Below you will find 9 crystals of four elements. Their maximum atomic spin moment and degree of spin polarisation near the Fermi level were calculated with SCAN, and VASP was the program used. Before these calculations, the crystal structures had been relaxed with rev-vdW-DF2.

\begin{tabular}{lrr}
\hline
crystal & max. spin moment of an atom (μB) & degree of spin polarisation (\%) \\
\hline
VGe2SbTe5 (P3m1) & 2.36 & 80 \\
VWSeS3 (P3m1) & 0.98 & 56 \\
FeCuTeO (P4/nmm) & 3.71 & 53 \\
TiSiSnC (R3m) & 0.36 & 52 \\
CrWSb2Cl2 (P-6m2) & 3.78 & 51 \\
InFePI (P4mm) & 2.32 & 44 \\
VMoSe2S2 (P-6m2) & 1.03 & 37 \\
FeCuSO (P4/nmm) & 3.84 & 36 \\
VWTeSe3 (P3m1) & 1.23 & 27 \\
\hline
\end{tabular}

Comparing maximum atomic spin moment and degree of spin polarisation near the Fermi level in this table, no clear relation between the two appears. Even with almost the same maximum atomic spin moment, 2.36 μB for VGe2SbTe5 and 2.32 μB for InFePI, these two crystals differ clearly in degree of spin polarisation near the Fermi level, at 80 % and 44 %.